Computed mean nearest-neighbour distance, work function and density of states near the Fermi level of films that contain lithium

We calculated the mean nearest-neighbour distance, work function and density of states near the Fermi level of 9 films that contain lithium with PBE in GPAW, and the table collects the results.

| crystal | crystal structure | film | mean nearest-neighbour distance (Å) | work function (eV) | DOS within 0.2 eV of the Fermi level (states/eV per atom) |
|---|---|---|---|---|---|
| Li2ZnAu2Sn(10-10) | – | 8 Å, Zn at the surface | 2.761 | 4.4 | 0.32 |
| LiAg2Ge(110) | – | 9 Å, Ag at the surface | 2.736 | 4.2 | 0.33 |
| LiAg2(0001) | P-3m1 | 6.9 Å | 2.737 | 4.2 | 0.32 |
| Li2MgGe2Sn(11-20) | R3m | 6.8 Å | 2.708 | 4.1 | 0.52 |
| LiAl3(100) | – | 10 Å, Al at the surface | 2.806 | 4.0 | 0.40 |
| LiYGa4(11-20) | P-6m2 | 4.4 Å | 2.730 | 4.0 | 0.69 |
| Li2HfAg3(110) | – | 13 Å, Hf at the surface | 2.753 | 3.9 | 0.54 |
| CaLiMg2(11-20) | – | 7 Å, Li at the surface | 3.257 | 3.3 | 0.87 |
| LiZn(111) | – | 14 Å, Li at the surface | 2.629 | 2.9 | 0.34 |

A larger work function tends to go with a lower density of states near the Fermi level in this table. The tendency does not hold for LiYGa4(11-20) and LiZn(111). Although LiYGa4(11-20) has the larger work function, 4.0 eV compared with 2.9 eV, its density of states near the Fermi level of 0.69 states/eV per atom is higher than the 0.34 states/eV per atom of LiZn(111). Among these crystals, LiZn(111) has the smallest work function, 2.9 eV, while that of Li2ZnAu2Sn(10-10) is largest, 4.4 eV.